Calculated maximum shift of a host atom, outward shift of the neighbours and maximum gap near the Fermi level of point defects in crystals that contain selenium

The table lists the maximum shift of a host atom, outward shift of the neighbours and maximum gap near the Fermi level of 16 point defects in crystals that contain selenium, which we calculate with PBEsol in VASP.

| crystal | crystal structure | defect | max. shift of a host atom (Å) | mean outward shift of neighbours (Å) | max. gap near the Fermi level (eV) |
|---|---|---|---|---|---|
| Cd2SeS | P3m1 | Se-on-S antisite (site 1 of 2), cell of 32 atoms | 0.091 | 0.08 | 0.6 |
| Cd4Te2SeS | Pmm2 | Se-on-Te antisite, cell of 32 atoms | 0.138 | −0.13 | 0.4 |
| MgSe | zinc blende | Se-on-Mg antisite, cell of 32 atoms | 0.174 | 0.12 | 1.5 |
| SnPb4Te3Se2 | R3m | Pb vacancy (site 2 of 4), cell of 29 atoms | 0.192 | 0.11 | 0.6 |
| AlInCu2Se4 | I-4 | In vacancy, cell of 31 atoms | 0.221 | −0.22 | 0.4 |
| Zn5Se2S3 | R3m | Zn vacancy (site 4 of 5), cell of 29 atoms | 0.226 | −0.07 | 1.6 |
| Be3CdSeS3 | P3m1 | S vacancy (site 3 of 3), cell of 31 atoms | 0.227 | 0.00 | 0.8 |
| Cd4SeS3 | P3m1 | Cd vacancy (site 2 of 4), cell of 31 atoms | 0.228 | −0.22 | 1.0 |
| Zn3Te2Se | I-4m2 | Se-on-Zn antisite (next to 4 Te), cell of 30 atoms | 0.298 | 0.17 | 1.1 |
| Bi2Sb2Te5Se | – | Te-on-Sb antisite (next to 6 Te), sheet, cell of 20 atoms | 0.350 | 0.08 | 0.3 |
| Cd3TeSeS | P3m1 | Te vacancy, cell of 23 atoms | 0.644 | −0.35 | 0.6 |
| ZnCdSe2 | R3m | Se vacancy (next to 3 Cd and 1 Zn), +2% biaxial strain in the (0001) plane, cell of 27 atoms | 0.661 | −0.35 | 1.3 |
| Mg4TeSe3 | Cm | Mg vacancy (site 2 of 4), cell of 31 atoms | 0.714 | −0.34 | 0.9 |
| CdSbSe3 | – | Se vacancy, sheet, cell of 29 atoms | 0.795 | −0.24 | 0.8 |
| Cd3Te2Se | P3m1 | Te vacancy (site 1 of 4), cell of 35 atoms | 0.886 | −0.46 | 0.4 |
| Cd3SeS2 | Imm2 | Cd vacancy (next to 2 S and 2 Se), cell of 29 atoms | 0.887 | −0.47 | 0.9 |

The Zn vacancy in Zn5Se2S3 gives the largest maximum gap near the Fermi level, 1.6 eV. At the other end, the Te-on-Sb antisite in Bi2Sb2Te5Se gives 0.3 eV. We find no clear connection between the outward shift of the neighbours and the maximum gap near the Fermi level here.